The table below gives the defect formation energy, maximum shift of a host atom and gap between filled and empty levels of 10 point defects in crystals that contain lanthanum, all calculated with PBE in the unnamed code.

| crystal | crystal structure | defect | defect formation energy (eV) | max. shift of a host atom (Å) | gap between filled and empty levels (eV) |
|---|---|---|---|---|---|
| La4BiSb3 | Pm-3m | La vacancy (next to 2 Bi and 4 Sb), cell of 31 atoms | 5.151 | 0.056 | 0.00 |
| La4MgS6O | P6_3mc | Mg-on-La antisite (10-fold site), cell of 24 atoms | 4.239 | 0.311 | 0.00 |
| LaSc3N4 | Cmmm | N vacancy (next to 2 La and 4 Sc), cell of 31 atoms | 2.051 | 0.255 | 0.00 |
| CsLaZnTe3 | Cmcm | Cs vacancy, cell of 35 atoms | 3.030 | 0.190 | 0.00 |
| LaSc2GaO6 | R3 | Sc vacancy (site 1 of 2), cell of 39 atoms | 11.866 | 0.468 | 0.19 |
| LaYGeO5 | Pc | Ge vacancy (site 1 of 2), cell of 31 atoms | 8.756 | 1.013 | 0.29 |
| La2AlFeO6 | R-3 | Al vacancy, cell of 39 atoms | 6.030 | 0.249 | 0.33 |
| LaScTa2O8 | Cm | O vacancy (site 4 of 8), cell of 23 atoms | 6.327 | 0.388 | 0.96 |
| LaCuO2 | R-3m | O vacancy, cell of 31 atoms | 5.071 | 0.267 | 1.45 |
| LaYAl2O6 | Imm2 | Y-on-La antisite, cell of 60 atoms | -0.028 | 0.121 | 4.23 |

Of the crystals listed, the Ge vacancy in LaYGeO5 has the largest maximum shift of a host atom, at 1.013 Å, and the La vacancy in La4BiSb3 the smallest, at 0.056 Å. On the whole, the maximum shift of a host atom is larger where the defect formation energy is higher. The tendency does not hold for the La vacancy in La4BiSb3 and the N vacancy in LaSc3N4. With a defect formation energy of 5.151 eV, the La vacancy in La4BiSb3 exceeds the N vacancy in LaSc3N4 (2.051 eV), while its maximum shift of a host atom of 0.056 Å is smaller than the 0.255 Å of the N vacancy in LaSc3N4. Averaged over the 7 crystals that contain oxygen, the maximum shift of a host atom is 0.402 Å. The remaining crystals average 0.167 Å.